This table gives calculated values of the minimum direct gaps for 9 crystals that contain barium. The calculations used PBEsol as implemented in SIESTA. The calculations start from structures that had already been relaxed with PBE. The mean atomic mass follows from the formula alone and does not come from the calculations.

```
crystal	structure	minimum direct gap (eV)	mean atomic mass (u)
Ba2TiPbO6	P4/mmm	0.79	62.6
Cs2BaSi4	Ima2	1.21	73.6
BaCaSn2O6	P4/mmm	1.25	51.1
K2BaSi4	Ima2	1.28	46.8
BaAl4PbTe8	P422	1.74	105.2
Ba2ZnMoO6	Fm-3m	2.23	53.2
BaZrAl2O6	R32	3.02	37.9
Ba2LaTaO6	C2/m	3.55	69.1
Ba3Zr2SnO9	Cmmm	3.68	57.1
```

Of the crystals in the table, Ba3Zr2SnO9 has the largest minimum direct gap at 3.68 eV, and Ba2TiPbO6 has the smallest, at 0.79 eV. There is no obvious connection here between the mean atomic mass and the minimum direct gap. The 6 crystals that contain oxygen have a mean minimum direct gap of 2.42 eV, compared with 1.41 eV for the others.